Below are calculated values of the minimum optical phonon frequency, volume per atom and density for 9 crystals of space group R-3, obtained with SevenNet-0+D3(BJ) in SevenNet. The column of mean atomic masses is derived from the formulas, not from the calculations.

```
crystal    min. optical phonon at Γ (cm⁻¹)  mean atomic mass (u)  volume per atom (Å³)  density (g/cm³)
La2AlGaO6                             27.4                  47.1                 11.40              6.9
LiBiO3                                86.7                  52.8                 12.48              7.0
Li8GeO6                              207.9                  14.9                  7.94              3.1
LiNbO3                               154.0                  29.6                 11.22              4.4
ZrHf2S6                               62.2                  71.2                 21.56              5.5
AsI3                                  33.9                 113.9                 37.73              5.0
LiTaO3                               102.0                  47.2                 11.11              7.0
Lu4Ti3O12                             26.1                  54.5                 10.94              8.3
Ba2TaBiO6                             28.0                  76.1                 15.96              7.9
```

Across the table, the volume per atom ranges from 7.94 Å³ for Li8GeO6 to 37.73 Å³ for AsI3. The volume per atom tends to follow the mean atomic mass, being larger for most crystals whose mean atomic mass is higher. Lu4Ti3O12 and La2AlGaO6 go against this tendency: with a mean atomic mass of 54.5 u, Lu4Ti3O12 exceeds La2AlGaO6 (47.1 u) in this respect, yet its volume per atom, 10.94 Å³, is smaller than that of La2AlGaO6, 11.40 Å³. The 4 crystals that contain lithium have a mean volume per atom of 10.69 Å³, compared with 19.52 Å³ for the others.